LDA calculations in FLEUR gave the minimum direct gaps listed here for 9 crystals of space group P3m1. The geometries come from an earlier relaxation with PBE+D3(BJ). The column of mean atomic mass is taken from the formula alone.

| crystal | mean atomic mass (u) | minimum direct gap (eV) |
|---|---|---|
| CdPbI4 | 137.9 | 2.006 |
| Mo2Te3Se | 108.9 | 0.917 |
| MoSeS | 69.0 | 0.902 |
| Sb2Te2ICl | 110.2 | 0.559 |
| W4Se3S5 | 94.4 | 1.431 |
| WMo3Te4Se4 | 108.2 | 0.914 |
| As2Te2ICl | 94.6 | 0.771 |
| Bi2Te2ICl | 139.3 | 0.941 |
| W4Se5S3 | 102.2 | 1.269 |

Here mean atomic mass and minimum direct gap vary without a clear connection. The largest minimum direct gap belongs to CdPbI4 (2.006 eV), the smallest to Sb2Te2ICl (0.559 eV).